## Maximum atomic spin moment and gap between filled and empty levels for a set of point defects in crystals that contain oxygen

For 7 point defects in crystals that contain oxygen, the maximum atomic spin moment and gap between filled and empty levels given here were calculated with HLE16, using VASP. Before these calculations, the structures were relaxed with HSE06.

```
crystal   crystal structure                      defect  max. spin moment of an atom (μB)  gap between filled and empty levels (eV)
Al4Bi2O9               Pbam  Ge-doped, cell of 30 atoms                               0.5                                      2.15
InGaZnO4                R3m  Mn-doped, cell of 28 atoms                               4.6                                      2.08
MgTi2O5                Cmcm   P-doped, cell of 48 atoms                               0.5                                      1.22
CaTiO3                 Pnma   P-doped, cell of 40 atoms                               0.4                                      0.68
SiO2                  I-42d  Zn-doped, cell of 24 atoms                               0.4                                      0.51
NbGaO4                 C2/m                      25% Zn                               0.7                                      0.46
Ta2O5                  C2/c  Ir-doped, cell of 28 atoms                               0.9                                      0.30
```

For the crystals listed, the gap between filled and empty levels and the maximum atomic spin moment appear to be unrelated in any clear way.